The formation energy and mean nearest-neighbour distance shown below were computed for 12 crystals of space group P6_3/mmc using LDA in VASP.

| crystal | formation energy (eV/atom) | mean nearest-neighbour distance (Å) |
|---|---|---|
| ZrP | -1.5055 | 2.5837 |
| ZrAlNi2 | -0.6728 | 2.4754 |
| LaSiGe | -0.6650 | 2.7074 |
| WN | -0.6292 | 2.1527 |
| LaIn2 | -0.5707 | 3.0202 |
| InPd2 | -0.5050 | 2.6391 |
| Na3Sb | -0.4580 | 3.0541 |
| ZnPd3 | -0.2962 | 2.6832 |
| ZrNb2C | -0.2804 | 2.4073 |
| ScMn2 | -0.1988 | 2.4986 |
| Ti3Pb | -0.1478 | 2.8434 |
| GeC | 0.9755 | 1.8601 |

The highest formation energy in the table belongs to GeC (0.9755 eV/atom), and the lowest to ZrP (-1.5055 eV/atom). Knowing the formation energy of a crystal in this set says little about its mean nearest-neighbour distance. For the 3 entries that contain zirconium, the mean formation energy comes to -0.8196 eV/atom. The other entries average -0.2772 eV/atom.